The table below lists the lattice parameter c and formation energy of 18 crystals of the WC type, which we calculate with PBEsol in CP2K 2026.2.

```json
[
  {"crystal": "GaN", "c (Å)": 2.6687, "formation energy (eV/atom)": 0.33},
  {"crystal": "MoN", "c (Å)": 2.8309, "formation energy (eV/atom)": -0.58},
  {"crystal": "VS", "c (Å)": 3.0554, "formation energy (eV/atom)": -1.09},
  {"crystal": "SnC", "c (Å)": 3.0967, "formation energy (eV/atom)": 1.75},
  {"crystal": "NbS", "c (Å)": 3.3040, "formation energy (eV/atom)": -1.11},
  {"crystal": "TaS", "c (Å)": 3.3081, "formation energy (eV/atom)": -0.90},
  {"crystal": "WS", "c (Å)": 3.3940, "formation energy (eV/atom)": -0.02},
  {"crystal": "TiTe", "c (Å)": 3.6403, "formation energy (eV/atom)": -0.65},
  {"crystal": "LuTe", "c (Å)": 3.9613, "formation energy (eV/atom)": -1.12},
  {"crystal": "NiCu", "c (Å)": 4.1180, "formation energy (eV/atom)": 0.04},
  {"crystal": "RhRu", "c (Å)": 4.2999, "formation energy (eV/atom)": 0.02},
  {"crystal": "HfMn", "c (Å)": 4.3999, "formation energy (eV/atom)": 0.36},
  {"crystal": "RuMo", "c (Å)": 4.4148, "formation energy (eV/atom)": 0.07},
  {"crystal": "HfGa", "c (Å)": 4.5556, "formation energy (eV/atom)": -0.35},
  {"crystal": "TaAl", "c (Å)": 4.6171, "formation energy (eV/atom)": -0.17},
  {"crystal": "HfAl", "c (Å)": 4.8550, "formation energy (eV/atom)": -0.25},
  {"crystal": "ZrHf", "c (Å)": 5.0574, "formation energy (eV/atom)": -0.04},
  {"crystal": "YNb", "c (Å)": 5.2503, "formation energy (eV/atom)": 0.48}
]
```

- SnC shows the highest formation energy in the table, at 1.75 eV/atom, while LuTe has the lowest, at -1.12 eV/atom.
- The lattice parameter c does not follow the formation energy in any clear way here.
- The 4 crystals that contain sulfur have a mean formation energy of -0.78 eV/atom, the others one of -0.01 eV/atom.